**Calculated density, minimum optical phonon frequency and Young's modulus of crystals that contain indium**

Using UPET, PET-MAD-S 1.6+D3(BJ) calculations were carried out for 8 crystals that contain indium. The table holds their calculated density, minimum optical phonon frequency and Young's modulus. The mean atomic masses were derived from the formulas alone.

| crystal | structure | density (g/cm³) | min. optical phonon at Γ (cm⁻¹) | mean atomic mass (u) | Young's modulus (GPa) |
|---|---|---|---|---|---|
| YSc2InN4 | C2/m | 5.87 | 131.14 | 43.71 | 301.07 |
| Y2ScInN4 | R3m | 6.22 | 97.55 | 49.20 | 268.11 |
| Ga3In3WO12 | R3 | 7.24 | 82.36 | 48.92 | 139.00 |
| Li2InBiS4 | C2/m | 4.93 | 69.31 | 58.24 | 79.75 |
| In3Se2S | Cm | 5.22 | 37.86 | 89.08 | 40.80 |
| In2SeS | P6_3mc | 5.08 | 19.85 | 85.17 | 41.51 |
| In3SbSe4S2 | Cm | 5.55 | 16.47 | 84.62 | 30.41 |
| Al2InF9 | P4/mmm | 3.38 | -137.44 | 28.31 | 137.95 |

YSc2InN4 had the highest minimum optical phonon frequency, at 131.14 cm⁻¹, and Al2InF9 the lowest, at -137.44 cm⁻¹. Where the minimum optical phonon frequency was higher, the Young's modulus was usually higher too. An exception appeared between In3Se2S and Al2InF9. The minimum optical phonon frequency was 37.86 cm⁻¹ for In3Se2S and -137.44 cm⁻¹ for Al2InF9, but the Young's modulus was 40.80 GPa and 137.95 GPa, so the Young's modulus of In3Se2S was lower. The table gave phonon frequencies in which negative values represented imaginary modes. These modes indicated an unstable structure in the form considered.